Take 8 crystals of 5 elements. Their formation energy, effective electron mass and band gap, as listed below, were obtained from PBEsol calculations in VASP.

```
crystal,formation energy (eV/atom),electron mass (mₑ),band gap (eV)
Al3Ga2InAs3P3 (Cm),-0.3882,0.113,1.25
MgZnCd2TeSe3 (P1),-0.6718,0.098,1.02
Ac4AsPH4Br2 (C2/m),-1.2853,0.341,1.26
Cs2Mg2I3BrCl2 (Pm),-1.7046,0.302,3.69
KBa2Na3Sn2O8 (P1),-1.8598,0.333,1.52
Sr3CaTi2Pb2O12 (P-4),-2.5052,0.402,1.76
Hf3Si2Ge2SnO16 (C2),-2.7352,0.501,3.11
BaLiTiNbO6 (F-43m),-2.8836,0.470,1.67
```

Hf3Si2Ge2SnO16 has the largest effective electron mass here, 0.501 mₑ. MgZnCd2TeSe3 has the smallest, 0.098 mₑ. Put the formation energy next to the effective electron mass. Where the formation energy is higher, the effective electron mass is mostly smaller. Compare Al3Ga2InAs3P3 with MgZnCd2TeSe3. The formation energy is −0.3882 eV/atom for Al3Ga2InAs3P3 and −0.6718 eV/atom for MgZnCd2TeSe3. The effective electron mass is 0.113 mₑ for Al3Ga2InAs3P3 and 0.098 mₑ for MgZnCd2TeSe3. So here the trend breaks, since the effective electron mass of Al3Ga2InAs3P3 is larger.

One caveat: these calculations say nothing about whether each crystal can be made. Some are only known on paper.